Maximum zone-centre phonon frequency without LO shift, mean nearest-neighbour distance, formation energy and density of crystals that contain arsenic

Each of the 13 crystals that contain arsenic in the table was calculated with PBEsol in GPAW 26.7.0, and the table gives the resulting maximum zone-centre phonon frequency without LO shift, mean nearest-neighbour distance, formation energy and density.

| crystal | max. phonon at Γ, no LO shift (cm⁻¹) | mean nearest-neighbour distance (Å) | formation energy (eV/atom) | density (g/cm³) |
|---|---|---|---|---|
| NaAsF4 (Cmcm) | 635.20 | 1.90 | −2.294 | 2.472 |
| KSr2AsI2 (P-6m2) | 176.28 | 3.28 | −1.471 | 4.066 |
| InAuAs2 (P4/mmm) | 176.50 | 2.68 | 0.237 | 9.450 |
| ZnInAs (half-Heusler) | 135.44 | 2.82 | 0.147 | 6.163 |
| RbSr3AsSe2 (P4/mmm) | 185.70 | 3.06 | −1.285 | 3.857 |
| Mg6AsP3 (R-3m) | 376.61 | 2.59 | −0.466 | 2.382 |
| Al4Sb2AsP (Cm) | 407.54 | 2.47 | −0.281 | 3.761 |
| CaCdAsI (P-6m2) | 230.57 | 2.90 | −0.621 | 4.392 |
| LiCdAs (half-Heusler) | 271.09 | 2.70 | −0.463 | 5.329 |
| CaInAs (P6_3/mmc) | 221.12 | 3.04 | −0.466 | 5.177 |
| FeAs (NiAs type) | 302.40 | 2.41 | −0.191 | 7.971 |
| LiBeAs (P4/nmm) | 563.66 | 2.43 | −0.491 | 3.515 |
| Al2BiAs (R3m) | 347.83 | 2.54 | −0.102 | 5.158 |

In most pairs of crystals, the one with the larger mean nearest-neighbour distance has the lower maximum zone-centre phonon frequency without LO shift. A departure from this pattern is seen for RbSr3AsSe2 and ZnInAs. Their mean nearest-neighbour distances are 3.06 Å and 2.82 Å, so RbSr3AsSe2 has the larger mean nearest-neighbour distance, but the maximum zone-centre phonon frequencies without LO shift are 185.70 cm⁻¹ and 135.44 cm⁻¹, so the maximum zone-centre phonon frequency without LO shift of RbSr3AsSe2 is higher. The mean maximum zone-centre phonon frequency without LO shift is 177.69 cm⁻¹ for the 3 crystals that contain indium and 349.69 cm⁻¹ for all other entries.